Memo on effective hole mass and band gap of crystals that contain aluminium

I ran WC calculations in GPAW for 10 crystals that contain aluminium and collected their effective hole mass and band gap in the table below. Structural relaxation was done separately, with r2SCAN, before the calculations reported here. Mean atomic mass is fixed by the formula, so it is not a result of these calculations.

```
crystal,structure,mean atomic mass (u),hole mass (mₑ),band gap (eV)
AlGaAg2Se4,I-4,79,0.2,0.7
Al3GaSb3As,Pm,74,0.2,0.5
Al2GaSb2As,Imm2,74,0.1,0.5
Al3Ga3Sb2As4,Cm,69,0.1,0.6
AlInP2,P-4m2,51,0.2,1.3
LiAlSe2,Pna2_1,48,0.7,3.0
Al2Ga6AsP7,P3m1,48,0.3,1.2
Al4As3P,Pmm2,45,0.3,1.2
Al3In3WO12,R3,42,7.2,2.8
Al5AsP4,Cm,33,0.4,1.4
```

In general, a larger band gap goes with a larger effective hole mass in this set, with some exceptions. Not every crystal fits. Compared with Al3GaSb3As, Al3Ga3Sb2As4 has a larger band gap (0.6 eV versus 0.5 eV) but a smaller effective hole mass (0.1 mₑ versus 0.2 mₑ).